Using UPET with PET-OMat-S, the longitudinal speed of sound and Young's modulus were calculated for 8 crystals of space group P-1, and the results are gathered in the table. The mean atomic mass is not a calculated result but follows directly from the chemical formula.

| crystal | longitudinal speed of sound (km/s) | mean atomic mass (u) | Young's modulus (GPa) |
|---|---|---|---|
| Pt4Se3S | 3.956 | 131 | 103.4 |
| TaNbV2Se8 | 4.077 | 84 | 102.1 |
| PdPt3Si4 | 4.804 | 100 | 169.4 |
| CrCoPt2O4 | 5.501 | 71 | 242.2 |
| Ir2WMoO8 | 6.013 | 66 | 230.1 |
| Sc6Al3GaIn2N12 | 8.244 | 34 | 287.6 |
| Sc6Al3Ga2InN12 | 8.361 | 32 | 286.4 |
| Sc2AlGaN4 | 8.781 | 30 | 320.4 |

Broadly, crystals with a higher longitudinal speed of sound also tend to have a higher Young's modulus. Not every crystal follows this pattern. Compare TaNbV2Se8 and Pt4Se3S, whose longitudinal speed of sound values are 4.077 km/s and 3.956 km/s, respectively. Although the longitudinal speed of sound of TaNbV2Se8 is higher, its Young's modulus (102.1 GPa) is lower than that of Pt4Se3S (103.4 GPa). Of all entries, Sc2AlGaN4 shows the highest Young's modulus, 320.4 GPa, and TaNbV2Se8 the lowest, 102.1 GPa.